What this table holds is the minimum optical phonon frequency, bulk modulus and Young's modulus of 6 crystals that contain rhenium. None of it is measured: every value comes from PBE calculations run in CP2K 2026.2.

| crystal | min. optical phonon at Γ (cm⁻¹) | bulk modulus (GPa) | Young's modulus (GPa) |
|---|---|---|---|
| ReMoTe2C2 (P2/m) | -365.7 | 143.3 | 175.03 |
| ReO3 (ReO3 type) | 358.5 | 244.8 | 337.11 |
| TaRe2 (I4/mmm) | 122.6 | 307.7 | 373.37 |
| LiRePb2O6 (Fm-3m) | -138.7 | 94.0 | 96.68 |
| ReGe2 (I4/mmm) | 142.2 | 165.0 | 219.92 |
| ReMoO6 (P4mm) | -29.7 | 182.6 | 240.24 |

If you run down the column, ReO3 has the highest minimum optical phonon frequency at 358.5 cm⁻¹, and ReMoTe2C2 has the lowest at -365.7 cm⁻¹. There is a tendency here: where the minimum optical phonon frequency is higher, the Young's modulus is usually higher too. Compare ReO3 with TaRe2. The minimum optical phonon frequency is higher for ReO3 (358.5 cm⁻¹ against 122.6 cm⁻¹), but the Young's modulus of ReO3 is lower (337.11 GPa against 373.37 GPa).

The phonon frequencies here follow a convention worth spelling out: a negative value marks an imaginary frequency, and an imaginary frequency says the structure can't stay stable in this form.